## Table of density of states near the Fermi level and maximum atomic spin moment for films that contain nickel

This table holds calculated density of states near the Fermi level and maximum atomic spin moment for 7 films that contain nickel. The method is PBE, the program SIESTA. The structures were relaxed beforehand with LDA.

```
crystal,crystal structure,film,DOS within 0.2 eV of the Fermi level (states/eV per atom),max. spin moment of an atom (μB)
CdNiO2(11-20),P3m1,9.8 Å,0.5,1.6
Ni2CuPt2Ir(001),–,"12 Å, Ir at the surface",1.4,0.5
Fe3NiB2(110),Fmm2,7.0 Å,0.6,2.7
FeCoNiPt(110),P4mm,5.5 Å,1.1,3.1
Fe2CoNi(110),P4/mmm,3.4 Å,1.3,2.8
CoNi2CuPt2(001),–,"12 Å, Co at the surface",1.2,1.8
MnNiP(010),Pnma,6.9 Å,0.8,2.6
```

The maximum atomic spin moment does not follow the density of states near the Fermi level in any clear way here.